# Table of calculated defect formation energy, maximum shift of a host atom, maximum atomic spin moment and outward shift of the neighbours for point defects in crystals that contain manganese

Calculations with PBE in Quantum ESPRESSO 7.5 were carried out for 11 point defects in crystals that contain manganese. The table gives the resulting defect formation energy, maximum shift of a host atom, maximum atomic spin moment and outward shift of the neighbours.

```
crystal     crystal structure                                                                  defect  defect formation energy (eV)  max. shift of a host atom (Å)  max. spin moment of an atom (μB)  mean outward shift of neighbours (Å)
V2Mn2O7                  C2/m                               O vacancy (3-fold site), cell of 32 atoms                           4.3                          0.452                              3.79                                 0.252
SrMn2As2                P-3m1  As vacancy, −1.6% biaxial strain in the (0001) plane, cell of 29 atoms                           3.4                          0.368                              3.72                                -0.132
Nb2MnCoSb2                R3m                             Nb vacancy (10-fold site), cell of 23 atoms                           2.5                          0.081                              1.83                                -0.001
MnAuSn           half-Heusler                                     Sn-on-Mn antisite, cell of 24 atoms                           0.3                          0.073                              4.03                                 0.049
CaMnSi                 P4/nmm                                     Si-on-Mn antisite, cell of 24 atoms                           0.4                          0.180                              2.20                                 0.155
MnSiO4                   Cmmm                                            Mn vacancy, cell of 35 atoms                           8.7                          0.167                              2.28                                 0.085
MnPd                   P4/mmm                                     Mn-on-Pd antisite, cell of 32 atoms                           1.8                          0.063                              3.80                                -0.007
MnPt                   P4/mmm                                     Pt-on-Mn antisite, cell of 32 atoms                          -0.4                          0.043                              3.67                                 0.020
Mg2Mn2N                P4/mmm                             Mn vacancy (10-fold site), cell of 29 atoms                           1.5                          0.082                              2.99                                 0.046
Mn2In2O7                Fd-3m                                            Mn vacancy, cell of 43 atoms                           9.7                          0.570                              2.42                                 0.327
Mn3Zn2O8               P6_3mc                              O vacancy (next to 3 Mn), cell of 25 atoms                           3.3                          0.045                              2.42                                 0.002
```

For the crystals listed, the defect formation energy gives no reliable indication of the maximum atomic spin moment. Of the crystals in the table, the Sn-on-Mn antisite in MnAuSn has the largest maximum atomic spin moment at 4.03 μB, and the Nb vacancy in Nb2MnCoSb2 the smallest at 1.83 μB.

Defect energies are stated for neutral defects, with atoms exchanged with the pure elements.